Here are 12 crystals of four elements. Their density of states near the Fermi level, volume per atom and density were calculated with PBE+D3(BJ) in the unnamed code. The mean atomic mass needs no calculation, just the formula.

| crystal | DOS within 0.2 eV of the Fermi level (states/eV per atom) | volume per atom (Å³) | density (g/cm³) | mean atomic mass (u) |
|---|---|---|---|---|
| TiPdMoS6 (Cm) | 0.205 | 17.529 | 4.659 | 49.18 |
| TiPtTe2Se2 (P3m1) | 0.378 | 23.094 | 7.863 | 109.35 |
| TiSnSeS3 (P3m1) | 0.337 | 20.744 | 4.559 | 56.95 |
| TaNbSe2S2 (P3m1) | 0.849 | 20.148 | 6.812 | 82.65 |
| PtWTe2S2 (P-6m2) | 0.549 | 20.997 | 9.204 | 116.37 |
| InAgCl2F2 (P4mm) | 0.187 | 18.167 | 5.051 | 55.26 |
| Hf3TeSe4S (P3m1) | 0.147 | 24.491 | 7.617 | 112.33 |
| HfPtSe3S (P3m1) | 0.106 | 22.032 | 8.072 | 107.09 |
| ScTaAs2Cl2 (P2/m) | 0.397 | 20.430 | 6.050 | 74.44 |
| VSn2Se2S4 (P3m1) | 0.300 | 21.635 | 4.900 | 63.84 |
| NbPtSe2S2 (P3m1) | 0.624 | 19.404 | 7.275 | 85.01 |
| VMoSeS3 (P3m1) | 0.249 | 17.562 | 5.075 | 53.67 |

Here the density of states near the Fermi level and the mean atomic mass look unrelated.

These results say nothing about whether each crystal can be synthesised, and a few of them exist only on paper.